The table below lists the effective electron mass and effective hole mass of 9 crystals that contain tellurium, all calculated with r2SCAN in VASP 6.6.1.

```json
[
  {"crystal": "Pb4Te2SeS", "structure": "P3m1", "electron mass (mₑ)": 1.025, "hole mass (mₑ)": 0.7},
  {"crystal": "AlGaTeS2", "structure": "Imm2", "electron mass (mₑ)": 0.397, "hole mass (mₑ)": 1.7},
  {"crystal": "In2TeS2", "structure": "I4_1md", "electron mass (mₑ)": 0.247, "hole mass (mₑ)": 2.2},
  {"crystal": "Ge3Sn2Te4Se", "structure": "Cm", "electron mass (mₑ)": 0.175, "hole mass (mₑ)": 0.1},
  {"crystal": "Mg4Cd4Te5Se3", "structure": "Pm", "electron mass (mₑ)": 0.167, "hole mass (mₑ)": 0.4},
  {"crystal": "AlInAg2Te4", "structure": "P222_1", "electron mass (mₑ)": 0.110, "hole mass (mₑ)": 0.2},
  {"crystal": "Zn3Cd3Te4Se2", "structure": "Pm", "electron mass (mₑ)": 0.106, "hole mass (mₑ)": 0.2},
  {"crystal": "Cd5Te4Se", "structure": "I-4m2", "electron mass (mₑ)": 0.089, "hole mass (mₑ)": 0.2},
  {"crystal": "Mg2Hg3Te4Se", "structure": "Imm2", "electron mass (mₑ)": 0.065, "hole mass (mₑ)": 0.1}
]
```

As a rule, effective electron mass and effective hole mass move together in this table. A larger effective electron mass tends to come with a larger effective hole mass, though not in every case. An exception appears with Ge3Sn2Te4Se and Zn3Cd3Te4Se2. Although Ge3Sn2Te4Se has the larger effective electron mass (0.175 mₑ against 0.106 mₑ), its effective hole mass of 0.1 mₑ is smaller than the 0.2 mₑ of Zn3Cd3Te4Se2. If we pick out the 3 crystals that contain sulfur, their mean effective electron mass is 0.556 mₑ, compared with 0.119 mₑ for the remaining ones. The effective electron mass ranges from 0.065 mₑ for Mg2Hg3Te4Se up to 1.025 mₑ for Pb4Te2SeS.